# Calculated Fermi velocity and density of states near the Fermi level of crystals of three elements

The table below collects the calculated Fermi velocity and density of states near the Fermi level of 13 crystals of three elements, obtained with PBE in GPAW. Only the mean atomic mass was not calculated, since it follows directly from the formula.

```
crystal	mean Fermi velocity (×10⁵ m/s)	DOS within 0.2 eV of the Fermi level (states/eV per atom)	mean atomic mass (u)
Cu2AuPt (F-43m)	7.63	0.348	129.8
Cd2SbI (P4/mmm)	8.64	0.326	118.4
AlInNi2 (P4/mmm)	6.92	0.448	64.8
CoNiW2 (P4/mmm)	2.79	1.155	121.3
HfTaC (P3m1)	2.92	0.954	123.8
AlInCu2 (P2/m)	10.18	0.341	67.2
TiNbB2 (Amm2)	4.31	0.410	40.6
CoAgO2 (P4/mmm)	2.54	0.908	49.7
BaZrS2 (R-3m)	3.90	0.514	73.2
HfVB2 (P4/mmm)	5.93	0.398	62.8
Ni2CuSn (Heusler)	6.05	0.565	74.9
NbWC2 (R-3m)	6.91	0.424	75.2
Mn2TeS (R3m)	1.81	0.534	67.4
```

As a rule, the Fermi velocity tends to be lower where the density of states near the Fermi level is higher. An exception appears with AlInNi2 and HfVB2. Although AlInNi2 has the higher density of states near the Fermi level (0.448 states/eV per atom against 0.398 states/eV per atom), its Fermi velocity of 6.92 ×10⁵ m/s is higher than the 5.93 ×10⁵ m/s of HfVB2.